## Crystals that contain phosphorus, calculated density, volume per atom and band gap

The table below lists the density, volume per atom and band gap of 10 crystals that contain phosphorus, calculated with HISS+SOC in the unnamed plane-wave code.

```json
[
  {"crystal": "TaP", "structure": "I4_1md", "density (g/cm³)": 11.40, "volume per atom (Å³)": 15.4, "band gap (eV)": 0.00},
  {"crystal": "Al2InSb2P", "structure": "P3m1", "density (g/cm³)": 4.45, "volume per atom (Å³)": 27.6, "band gap (eV)": 0.42},
  {"crystal": "Al4In2Sb4AsP", "structure": "Cm", "density (g/cm³)": 4.59, "volume per atom (Å³)": 28.0, "band gap (eV)": 0.44},
  {"crystal": "In5As4P", "structure": "Imm2", "density (g/cm³)": 5.51, "volume per atom (Å³)": 27.3, "band gap (eV)": 0.88},
  {"crystal": "Ga5As4P", "structure": "Imm2", "density (g/cm³)": 5.15, "volume per atom (Å³)": 21.9, "band gap (eV)": 2.02},
  {"crystal": "Al3Ga2InP6", "structure": "P3m1", "density (g/cm³)": 3.43, "volume per atom (Å³)": 21.0, "band gap (eV)": 2.19},
  {"crystal": "Al5As4P", "structure": "Imm2", "density (g/cm³)": 3.49, "volume per atom (Å³)": 22.2, "band gap (eV)": 2.27},
  {"crystal": "MgGeP2", "structure": "I-42d", "density (g/cm³)": 3.04, "volume per atom (Å³)": 21.7, "band gap (eV)": 2.35},
  {"crystal": "AlIn3P4", "structure": "P3m1", "density (g/cm³)": 4.30, "volume per atom (Å³)": 23.9, "band gap (eV)": 2.36},
  {"crystal": "MgP2O6", "structure": "C2/m", "density (g/cm³)": 2.99, "volume per atom (Å³)": 11.2, "band gap (eV)": 8.59}
]
```

Of the crystals in the table, TaP had the highest density (11.40 g/cm³) and MgP2O6 the lowest density (2.99 g/cm³). On the whole, the density tended to be lower where the band gap was larger. The trend did not hold for In5As4P and Al2InSb2P: In5As4P had the larger band gap (0.88 eV, against 0.42 eV for Al2InSb2P), but its density, 5.51 g/cm³, was higher than that of Al2InSb2P, 4.45 g/cm³. Replacing one element by heavier members of its group gave the series Al5As4P 3.49 g/cm³, Ga5As4P 5.15 g/cm³, In5As4P 5.51 g/cm³. The density increased at each step.